# Refractive index and minimum direct gap, calculated for crystals that contain silicon

This table holds calculated refractive index and minimum direct gap for 7 crystals that contain silicon. The method was EV93, and the program was VASP 6.6.1. The structures used here had been relaxed with r2SCAN.

| crystal | long-wavelength refractive index | minimum direct gap (eV) |
|---|---|---|
| SiGeSn2O8 (I-4m2) | 1.98 | 2.14 |
| La2ZnSiO6 (R-3) | 2.20 | 4.32 |
| Ti2SiGeO8 (I-4m2) | 2.40 | 2.81 |
| MgSiAs2 (I-42d) | 2.99 | 1.62 |
| La2MgSiO6 (R-3) | 2.15 | 4.30 |
| La2CdSiO6 (R-3) | 2.18 | 4.30 |
| CaLa2SiO6 (R-3) | 2.14 | 4.08 |

Refractive index ranges from 1.98 for SiGeSn2O8 to 2.99 for MgSiAs2. In these data, refractive index does not follow minimum direct gap in any clear way.